The following table holds 21 crystals of three elements. For each of them the mean nearest-neighbour distance, formation energy and density were calculated with PBE, and the program used was CP2K.

| crystal | structure | mean nearest-neighbour distance (Å) | formation energy (eV/atom) | density (g/cm³) |
|---|---|---|---|---|
| ZrTiO4 | P2_1 | 1.9941 | −3.18 | 5.097 |
| HfTaO4 | Cmmm | 2.0490 | −3.06 | 9.605 |
| MgTa2O6 | P4_2/mnm | 1.9928 | −2.96 | 7.663 |
| SiGe3O8 | Cmmm | 1.8527 | −1.74 | 5.486 |
| K2ReCl6 | Fm-3m | 2.6369 | −1.38 | 3.108 |
| CrIn2O6 | P-31m | 1.9365 | −1.24 | 5.961 |
| Hf3Ge3N8 | Pm | 1.9198 | −0.79 | 6.977 |
| Cd3Se2S | Imm2 | 2.6146 | −0.63 | 5.086 |
| TaVC | P3m1 | 2.0927 | −0.56 | 10.843 |
| ZrV3C4 | R-3m | 2.1339 | −0.53 | 6.066 |
| HfTiSi4 | P2/c | 2.5732 | −0.52 | 6.149 |
| Ta2SeS | P-6m2 | 2.5375 | −0.52 | 11.884 |
| HfRuSe4 | P4/mmm | 2.7089 | −0.47 | 7.804 |
| CoPd2Si6 | Immm | 2.3689 | −0.24 | 5.400 |
| NbAsSe4 | Cmmm | 2.6043 | −0.24 | 5.258 |
| InBN2 | P-4m2 | 1.7978 | 0.06 | 6.198 |
| AgAuBi2 | Immm | 2.9154 | 0.08 | 11.204 |
| PtPbH6 | R-3m | 1.7503 | 0.10 | 8.074 |
| HfSi2C3 | P3m1 | 1.8293 | 0.14 | 5.828 |
| InB4Sb5 | R3m | 2.3658 | 0.42 | 5.815 |
| SiPbC2 | P3m1 | 1.9923 | 0.90 | 7.368 |

- Of all the crystals in the table, AgAuBi2 has the largest mean nearest-neighbour distance, 2.9154 Å, and PtPbH6 the smallest, 1.7503 Å.
- The density and the mean nearest-neighbour distance do not appear to be related in any clear way here.
- Although ZrTiO4 and Cd3Se2S are nearly equal in density, at 5.097 g/cm³ and 5.086 g/cm³, they differ clearly in mean nearest-neighbour distance, at 1.9941 Å and 2.6146 Å.